**Table of Young's modulus and bulk modulus for crystals of three elements**

The table lists the Young's modulus and bulk modulus of 17 crystals of three elements. All values were calculated with MACE-MPA-0 in MACE 0.3.16.

| crystal | structure | Young's modulus (GPa) | bulk modulus (GPa) |
|---|---|---|---|
| WMo2N3 | C2/m | 560.19 | 431.5 |
| WMo4C5 | Amm2 | 439.55 | 386.6 |
| FePt2Mo | P4/mmm | 314.12 | 251.9 |
| MnNi6Sn | P4/mmm | 222.02 | 179.1 |
| AlRuO3 | cubic perovskite | 215.81 | 184.7 |
| Cr2AlCo | F-43m | 207.65 | 142.3 |
| HfAlN | P31m | 156.26 | 171.8 |
| ThZr2O6 | C2/m | 150.40 | 129.2 |
| Ti5Pd3Si8 | Pm | 117.62 | 127.2 |
| Nb3V3S8 | Pm | 116.85 | 71.4 |
| FeCoSi4 | Imma | 108.41 | 165.2 |
| Ga4As3P | P-43m | 97.71 | 71.1 |
| AuPd3Sn4 | C2/m | 63.46 | 86.4 |
| SiGeO4 | C222_1 | 57.71 | 16.8 |
| ZnNi2Ge | Heusler | 54.59 | 145.1 |
| LiAgO | R3m | 50.86 | 63.0 |
| Tl3I2Br | P-6m2 | 13.99 | 13.7 |

The table shows a trend. Where the Young's modulus is higher, the bulk modulus is mostly higher. Nb3V3S8 is an exception. Its Young's modulus is higher than that of ZnNi2Ge (116.85 GPa against 54.59 GPa). Yet its bulk modulus is lower: 71.4 GPa against 145.1 GPa.

ThZr2O6 and FeCoSi4 also break the trend. Young's modulus: 150.40 GPa for ThZr2O6, 108.41 GPa for FeCoSi4. Bulk modulus: 129.2 GPa for ThZr2O6, 165.2 GPa for FeCoSi4. So ThZr2O6 has the higher Young's modulus but the lower bulk modulus. The highest Young's modulus belongs to WMo2N3 (560.19 GPa). The lowest Young's modulus belongs to Tl3I2Br (13.99 GPa).